# Electron affinity, ionisation energy and band gap in a set of films with (110) faces

The following table contains calculated values: the electron affinity, ionisation energy and band gap of 9 films with (110) faces, obtained with TASK in VASP. The geometries entering these calculations come from an earlier relaxation with HSE06.

```
crystal,crystal structure,film,electron affinity (eV),ionisation energy (eV),band gap (eV)
MgSiO3(110),Cmcm,10.3 Å,0.50,6.1,5.6
Ba3ZnN2O(110),P4/mmm,14.4 Å,0.60,1.9,1.3
Sr2MgSb2(110),Cmc2_1,9.2 Å,1.03,2.9,1.8
Sr2SnO4(110),Cmce,13.0 Å,1.20,5.3,4.1
ScTaO4(110),P2/c,3.7 Å,2.18,7.1,4.9
HC2N3(110),Cmc2_1,11.6 Å,2.92,6.7,3.8
MoO2(110),fluorite,8.7 Å,2.97,3.7,0.7
CuBSe2(110),I-42d,7.4 Å,3.39,5.1,1.7
ZnMoO4(110),P2/c,10.8 Å,5.21,8.4,3.2
```

On the whole, the crystals with the larger band gap are also those with the higher ionisation energy. Compare MgSiO3(110) with ZnMoO4(110). The band gap is larger for MgSiO3(110) (5.6 eV, against 3.2 eV), while the ionisation energy of MgSiO3(110) is lower (6.1 eV, against 8.4 eV). ZnMoO4(110) shows the highest ionisation energy in the table (8.4 eV), while the lowest belongs to Ba3ZnN2O(110) (1.9 eV).